## Effective electron mass and band gap for a set of crystals of space group P-3m1

Using VASP at the PBE level, we obtained the effective electron mass and band gap of 8 crystals of space group P-3m1, as listed below. The crystal structures used here had previously been relaxed with PBEsol. Only the mean atomic mass is derived from the formula, not from the calculations.

```
crystal	electron mass (mₑ)	band gap (eV)	mean atomic mass (u)
Ba3Hf2TiO9	0.683	2.63	64.1
Rb2CuBiCl6	0.642	2.01	65.6
Rb2CuSbCl6	0.625	1.87	56.9
Rb2CuAsCl6	0.594	1.48	52.2
Ba3ZrHf2O9	0.475	3.44	66.9
ScInN2	0.403	0.71	46.9
In2AuCl3	0.309	1.07	88.8
Sc2AlN3	0.301	0.36	26.5
```

The effective electron mass ranges from 0.301 mₑ for Sc2AlN3 to 0.683 mₑ for Ba3Hf2TiO9. Crystals with a larger effective electron mass tend to have a larger band gap as well. For Rb2CuBiCl6 and Ba3ZrHf2O9, the trend does not hold: the effective electron mass is 0.642 mₑ for Rb2CuBiCl6 and 0.475 mₑ for Ba3ZrHf2O9, whereas the band gap is 2.01 eV and 3.44 eV, respectively, so the band gap of Rb2CuBiCl6 is smaller.